Computed density of states near the Fermi level and energy above the bulk of single layers

This table holds the density of states near the Fermi level and energy above the bulk that I calculated for 10 single layers. The calculations were done with LDA in GPAW.

| crystal | DOS within 0.2 eV of the Fermi level (states/eV per atom) | energy above the bulk (J/m²) |
|---|---|---|
| HfTeSe | 0.27 | 0.25 |
| HfTe2 | 0.31 | 0.30 |
| TiSe2 | 0.32 | 0.32 |
| ZrTe2 | 0.34 | 0.36 |
| WS2 | 0.42 | 0.20 |
| MoS2 | 0.43 | 0.21 |
| NbBiCl | 0.55 | 0.13 |
| VS2 | 0.77 | 0.35 |
| TaTeS | 0.78 | 0.28 |
| Ni2TeSe | 1.33 | 0.71 |

In this table, knowing the density of states near the Fermi level of a crystal tells me little about its energy above the bulk. The largest value of energy above the bulk in this set, 0.71 J/m², is that of Ni2TeSe. The smallest, 0.13 J/m², is that of NbBiCl. The 3 crystals that contain selenium have a mean energy above the bulk of 0.43 J/m². The others have a mean of 0.26 J/m².